The table below lists the effective electron mass and band gap of 14 crystals of four elements, as I calculated them with vdW-DF-cx in VASP. The structures used here were relaxed beforehand with PBE. I did not calculate the mean atomic mass. It follows directly from the formula of each crystal.

```
crystal     structure  electron mass (mₑ)  mean atomic mass (u)  band gap (eV)
YAlIn2N4        I-42m                 0.2                    50           1.07
Al2GaSbN2        P2_1                 0.3                    46           0.71
ScAlIn2N4       I-42m                 0.2                    45           1.54
Ba2SrTi3O9       Pmm2                 0.6                    43           1.79
AlGaIn2O6          R3                 0.2                    42           1.99
Na2TaNbO6          R3                 0.7                    42           2.64
Mg2HfGeO6          R3                 0.5                    40           3.79
Al2GaAsN2        P2_1                 0.2                    38           1.99
Mg2ZrGeO6          R3                 0.5                    31           3.84
Sc2AlGaN4          Cm                 0.4                    30           1.00
Sc2AlGaO6          R3                 0.6                    28           4.53
Mg2TiGeO6          R3                 1.3                    27           3.13
Mg2SiGeO6          R3                 0.4                    25           4.45
Li2H2SO            Pm                 0.5                    11           3.18
```

As a rule, the mean atomic mass falls as the band gap rises in this table, though not in every case. The tendency does not hold for AlGaIn2O6 and Sc2AlGaN4. The band gap of AlGaIn2O6 is larger (1.99 eV against 1.00 eV), but its mean atomic mass (42 u) is higher than that of Sc2AlGaN4 (30 u).